Shear modulus, volume per atom, Poisson's ratio and bulk modulus of crystals of space group P6_3/mmc

Here we have calculated the shear modulus, volume per atom, Poisson's ratio and bulk modulus for 8 crystals of space group P6_3/mmc, using PBEsol as the method and VASP 6.6.1 as the program, and collected the results in a table.

```
crystal  shear modulus (GPa)  volume per atom (Å³)  Poisson's ratio  bulk modulus (GPa)
Ti3GaN2                130.9                  11.6            0.226               194.9
MgHfSi                  56.3                  17.3            0.278               108.1
YN                      52.2                  16.7            0.333               138.4
Ag3Pt                   45.3                  16.1            0.365               152.3
Ni2Sn                   43.5                  13.5            0.382               169.4
BaAuBi                  24.3                  31.6            0.273                45.3
Li3Ag                   14.2                  16.3            0.278                27.2
CsF                      4.7                  31.8            0.393                20.3
```

There is a clear inverse trend between the bulk modulus and the volume per atom. On the whole, the crystals with a higher bulk modulus show a smaller volume per atom. An exception can be found in MgHfSi and Li3Ag. With 108.1 GPa, MgHfSi has a higher bulk modulus than Li3Ag with 27.2 GPa, yet its volume per atom (17.3 Å³) is larger than the volume per atom of Li3Ag (16.3 Å³). Reading down the column, we find that the volume per atom is largest for CsF, at 31.8 Å³, and smallest for Ti3GaN2, at 11.6 Å³.